Values of mean nearest-neighbour distance and work function obtained for films with (001) faces

This section records the mean nearest-neighbour distance and work function calculated for 13 films with (001) faces. All values came from WC calculations carried out in SIESTA 5.4.2.

| crystal | crystal structure | film | mean nearest-neighbour distance (Å) | work function (eV) |
|---|---|---|---|---|
| VO2(001) | P4_2/mnm | 5.4 Å | 1.7935 | 5.0 |
| Mg3Cu2O5(001) | – | 10 Å, Cu at the surface | 2.1092 | 5.5 |
| Co2SiGe(001) | P2_1 | 9.0 Å | 2.2826 | 4.4 |
| NiGe(001) | Pnma | 8.5 Å | 2.3473 | 4.4 |
| FeCo(001) | Cmme | 7.9 Å | 2.3756 | 4.6 |
| NiCu3Pt(001) | – | 13 Å, Ni at the surface | 2.4614 | 4.0 |
| Cu4Pt(001) | – | 13 Å, Cu at the surface | 2.4974 | 4.2 |
| W3Mo2Si10(001) | Fmmm | 11.3 Å | 2.5463 | 4.2 |
| SrSi2(001) | P4_332 | 9.7 Å | 2.6456 | 3.4 |
| TiAl2(001) | I4_1/amd | 6.0 Å | 2.7324 | 4.0 |
| SnAs(001) | rock salt | 17.1 Å | 2.8415 | 4.4 |
| ZrTiAg(001) | – | 12 Å, Ti at the surface | 2.8586 | 3.1 |
| Zr2Ag(001) | – | 12 Å, Zr at the surface | 2.9704 | 3.1 |

A smaller mean nearest-neighbour distance was usually found in the crystals whose work function was larger. This tendency did not hold for SnAs(001) and NiCu3Pt(001). Although SnAs(001) had the larger work function (4.4 eV against 4.0 eV), its mean nearest-neighbour distance of 2.8415 Å was larger than the 2.4614 Å of NiCu3Pt(001).